Crystals of space group P6_3/mmc: calculated band gaps

This table gathers calculated values of band gaps for 6 crystals of space group P6_3/mmc. The calculations used rVV10 and were run in Quantum ESPRESSO 7.5. Before the calculations, the structures were relaxed using PBE+D3(BJ). The mean atomic mass comes from the formula alone and needs no calculation.

<table>
<tr><th>crystal</th><th>band gap (eV)</th><th>mean atomic mass (u)</th></tr>
<tr><td>MoS2</td><td>0.72</td><td>53.36</td></tr>
<tr><td>GaSe</td><td>0.69</td><td>74.35</td></tr>
<tr><td>WS2</td><td>0.83</td><td>82.65</td></tr>
<tr><td>ZrSe2</td><td>0.00</td><td>83.06</td></tr>
<tr><td>NbSe2</td><td>0.00</td><td>83.62</td></tr>
<tr><td>HfSe2</td><td>0.00</td><td>112.14</td></tr>
</table>

The mean atomic mass hardly separates WS2 (82.65 u) from NbSe2 (83.62 u), whereas the band gap does (0.83 eV versus 0.00 eV). Crystals with a higher mean atomic mass tend to have a smaller band gap. Compare WS2 and MoS2: the mean atomic mass is higher for WS2 (82.65 u against 53.36 u), while the band gap of WS2 is larger (0.83 eV against 0.72 eV).